For 17 crystals that contain aluminium, transverse speed of sound, shear modulus and Poisson's ratio were calculated with SevenNet-0, using SevenNet 0.13.0. The results are collected below.

| crystal | transverse speed of sound (km/s) | shear modulus (GPa) | Poisson's ratio |
|---|---|---|---|
| AlB5Sb6 (Cm) | 2.4 | 32.37 | 0.3509 |
| La3AlO6 (R-3) | 2.5 | 37.28 | 0.3570 |
| Al4AsP3 (P-43m) | 3.6 | 33.78 | 0.3268 |
| Hf2AlN (R-3m) | 2.2 | 51.07 | 0.3508 |
| Al2Ga3InP6 (P3m1) | 2.8 | 28.77 | 0.3239 |
| Al4As3P (P3m1) | 3.2 | 34.84 | 0.2956 |
| AlCuO2 (P3m1) | 2.4 | 25.04 | 0.4014 |
| BaAl2AuGe (I4mm) | 1.6 | 16.39 | 0.3617 |
| Sc8AlGaN10 (P-1) | 4.9 | 109.15 | 0.2747 |
| AlAuS2 (P6_3/mmc) | 2.1 | 25.15 | 0.3153 |
| AlGa2P3O12 (C2) | 3.1 | 28.35 | 0.1662 |
| AlGaInSb3 (P3m1) | 1.7 | 14.00 | 0.3476 |
| Al5GaAs3P3 (P31m) | 3.2 | 33.64 | 0.3105 |
| Al3In3Sb2As3P (P31m) | 2.1 | 19.35 | 0.3372 |
| Ta3Al3C5 (P6_3/mmc) | 3.3 | 98.11 | 0.2971 |
| Al2Pt (antifluorite) | 1.9 | 27.79 | 0.3965 |
| Al5Ni4Cu (C2/m) | 2.9 | 44.50 | 0.3504 |

For most crystals, the higher the shear modulus, the higher the transverse speed of sound. The trend does not always hold. Hf2AlN has a higher shear modulus than AlGa2P3O12 (51.07 GPa against 28.35 GPa), yet its transverse speed of sound is lower: 2.2 km/s compared with 3.1 km/s. La3AlO6 and Al5GaAs3P3 also run against the trend. The shear modulus of La3AlO6 is higher (37.28 GPa against 33.64 GPa), but the transverse speed of sound of La3AlO6, 2.5 km/s, is lower than the 3.2 km/s found for Al5GaAs3P3. At 109.15 GPa, the shear modulus of Sc8AlGaN10 is the highest in the table. At 14.00 GPa, that of AlGaInSb3 is the lowest.